Calculated entropy at 298 K, mean nearest-neighbour distance and heat capacity at 300 K for crystals that contain calcium

Calculations with PET-OMAD-S in UPET 0.3.1 were carried out for 13 crystals that contain calcium. The table lists the resulting entropy at 298 K, mean nearest-neighbour distance and heat capacity at 300 K.

<table>
<tr><th>crystal</th><th>structure</th><th>entropy at 298 K (J/(K·mol of atoms))</th><th>mean nearest-neighbour distance (Å)</th><th>isobaric heat capacity at 300 K (J/(K·mol of atoms))</th></tr>
<tr><td>BaCaS2</td><td>P4/mmm</td><td>37.8</td><td>3.025</td><td>24.9</td></tr>
<tr><td>CaPd2P2</td><td>Fmmm</td><td>31.2</td><td>2.467</td><td>23.6</td></tr>
<tr><td>CaIrSi3</td><td>I4mm</td><td>28.0</td><td>2.493</td><td>22.9</td></tr>
<tr><td>CaPd5</td><td>P6/mmm</td><td>36.9</td><td>2.709</td><td>24.2</td></tr>
<tr><td>Ca2PBr</td><td>R-3m</td><td>35.0</td><td>2.889</td><td>24.3</td></tr>
<tr><td>Ca4SeS3</td><td>Pm-3m</td><td>30.1</td><td>2.846</td><td>23.8</td></tr>
<tr><td>CaMgSi2O6</td><td>R-3</td><td>12.8</td><td>1.853</td><td>16.9</td></tr>
<tr><td>CaTe</td><td>rock salt</td><td>40.4</td><td>3.146</td><td>24.5</td></tr>
<tr><td>SrCa3Se4</td><td>Pm-3m</td><td>37.1</td><td>2.980</td><td>24.5</td></tr>
<tr><td>SrCaO2</td><td>P4/mmm</td><td>25.8</td><td>2.480</td><td>22.6</td></tr>
<tr><td>CaRu2As2</td><td>I4/mmm</td><td>31.6</td><td>2.576</td><td>23.7</td></tr>
<tr><td>SrCa2BiN</td><td>P4/mmm</td><td>35.3</td><td>2.666</td><td>23.7</td></tr>
<tr><td>CaMo2PbO8</td><td>I-4</td><td>24.1</td><td>1.903</td><td>19.9</td></tr>
</table>

The largest mean nearest-neighbour distance in the table belonged to CaTe, at 3.146 Å, and the smallest to CaMgSi2O6, at 1.853 Å. Crystals with a larger mean nearest-neighbour distance generally had a higher heat capacity at 300 K as well. Against the tendency, CaIrSi3 shows a larger mean nearest-neighbour distance than CaPd2P2 (2.493 Å vs. 2.467 Å), while its heat capacity at 300 K is lower (22.9 J/(K·mol of atoms) vs. 23.6 J/(K·mol of atoms)).